### Results for crystals that contain tin: densities of states near the Fermi level

Using r2SCAN in VASP, we computed the densities of states near the Fermi level of 7 crystals that contain tin. The table summarizes these results. We used structures relaxed previously with LDA. The mean atomic mass column requires no calculation. The formula alone determines it.

| crystal | structure | mean atomic mass (u) | DOS within 0.2 eV of the Fermi level (states/eV per atom) |
|---|---|---|---|
| Si3GeSnC3 | Pm | 39 | 0.068 |
| Si3Sn2C3 | P3m1 | 45 | 0.202 |
| SnGeSiC | P3m1 | 58 | 0.197 |
| Zn2SnTeSe2 | I4/mmm | 89 | 0.223 |
| GeSn | R-3m | 96 | 0.134 |
| Cu3Ag2AuSn2 | Pm | 105 | 0.247 |
| SrAg2Sn2 | I4/mmm | 108 | 0.295 |

A higher density of states near the Fermi level usually goes with a higher mean atomic mass in this set. Si3Sn2C3 and GeSn form an exception. Si3Sn2C3 leads in density of states near the Fermi level, with 0.202 states/eV per atom against 0.134 states/eV per atom. Its mean atomic mass is lower nonetheless, with 45 u against 96 u. Averaged over the 3 crystals that contain germanium, the density of states near the Fermi level is 0.133 states/eV per atom. The other crystals give a mean of 0.242 states/eV per atom.